Elastic constant C33, elastic constant C44 and Young's modulus in crystals of space group P-4m2 from calculations

This table lists the elastic constant C33, elastic constant C44 and Young's modulus of 13 crystals of space group P-4m2. The values were calculated with MACE-MPA-0 in MACE.

```
crystal      C33 (GPa)  C44 (GPa)  Young's modulus (GPa)
TiCo3Ru3Mo      324.07     126.18                  265.6
Ga2Fe3Mo3C2     384.45      77.85                  253.0
Cr3Ga2Fe3C2     306.44      68.67                  218.2
Mn2Ni3Au3       200.64      70.87                  140.4
ScInN2          154.47      48.39                  112.2
Ga3CuP2S2        93.38      42.15                   86.2
Ga3CuP2Se2       93.57      40.28                   83.4
ZnGeP2          102.87      44.43                   83.3
Ga3CuP2Te2       90.69      36.14                   73.9
GeSn2C          112.08      34.03                   71.8
SiGe2Sn          80.31      27.72                   61.2
KYMgN2           60.78       6.12                   53.5
Pt2IN           138.57      13.33                   49.2
```

The highest elastic constant C33 in the table belongs to Ga2Fe3Mo3C2 (384.45 GPa). The lowest elastic constant C33 belongs to KYMgN2 (60.78 GPa). The elastic constant C44 and the elastic constant C33 seem to rise together. There may be exceptions to this.

Comparing Ga3CuP2S2 and Pt2IN shows an exception. The elastic constant C44 is higher for Ga3CuP2S2 (42.15 GPa) than for Pt2IN (13.33 GPa). The elastic constant C33, however, is lower for Ga3CuP2S2 (93.38 GPa) than for Pt2IN (138.57 GPa). The crystals Ga3CuP2S2 93.38 GPa, Ga3CuP2Se2 93.57 GPa, Ga3CuP2Te2 90.69 GPa differ in only one element. The elastic constant C33 does not follow a simple trend down the group.